Here are 11 crystals of space group Pmn2_1 with their maximum zone-centre phonon frequency without LO shift, longitudinal speed of sound and transverse speed of sound. The values come from PBEsol calculations run in VASP.

| crystal | max. phonon at Γ, no LO shift (cm⁻¹) | longitudinal speed of sound (km/s) | transverse speed of sound (km/s) |
|---|---|---|---|
| Cd2TeSe | 181.8 | 3.37 | 1.6 |
| Pb2SeS | 181.3 | 3.42 | 1.9 |
| CdTeO4 | 803.1 | 3.52 | 1.8 |
| In2SbAs | 210.2 | 3.73 | 2.0 |
| Al2SeS | 467.4 | 4.28 | 2.3 |
| Ga2SbAs | 254.2 | 4.38 | 2.5 |
| OsSnSe | 277.6 | 4.85 | 2.8 |
| Al2SbAs | 358.9 | 5.15 | 2.9 |
| InBAsP | 682.7 | 5.64 | 3.3 |
| NiRuSiGe | 475.8 | 6.37 | 3.5 |
| FeNiSi2 | 497.0 | 7.73 | 4.4 |

Longitudinal speed of sound and transverse speed of sound tend to move together here. The crystals with a higher longitudinal speed of sound mostly show a higher transverse speed of sound. This does not hold for CdTeO4 and Pb2SeS, though: the longitudinal speed of sound of CdTeO4 is higher (3.52 km/s compared with 3.42 km/s), yet its transverse speed of sound is lower than that of Pb2SeS (1.8 km/s compared with 1.9 km/s). 4 of the crystals contain selenium. Their longitudinal speed of sound averages 3.98 km/s, while the others come to 5.22 km/s.